**Table of density of states near the Fermi level and substitution energy for point defects in crystals that contain nitrogen**

Calculations with r2SCAN in the unnamed code gave density of states near the Fermi level and substitution energy for 9 point defects in crystals that contain nitrogen. The table collects the results.

```
crystal,crystal structure,defect,DOS within 0.4 eV of the Fermi level (states/eV per atom),substitution energy (eV)
Zr2Ti3N5,R-3m,"Ta-doped, cell of 40 atoms",0.38,1.56
Y4HfN5,I4/m,"P-doped, cell of 30 atoms",0.14,2.27
ZrHfTiN3,Imm2,"B-doped, cell of 30 atoms",0.36,2.23
MoN,P6_3/mmc,"S-doped, cell of 32 atoms",0.43,2.01
Hf2Ti4C3N3,Cm,"Si-doped, cell of 24 atoms",0.31,3.78
BaN2,C2/c,"C-doped, cell of 24 atoms",0.49,0.02
Ta2NbN3,P-62c,"Zr-doped, cell of 36 atoms",0.09,-1.30
ZrHf3Ti2N6,C2/m,"Ru-doped, cell of 24 atoms",0.33,4.63
NbN,WC type,"W-doped, cell of 36 atoms",0.08,1.63
```

Across this table, knowing the density of states near the Fermi level of a crystal says little about its substitution energy. At 0.49 states/eV per atom, C-doped BaN2 has the highest density of states near the Fermi level in the table. At the other end stands W-doped NbN, with 0.08 states/eV per atom.

The defects are neutral. Their energies refer to atoms exchanged with the pure elements.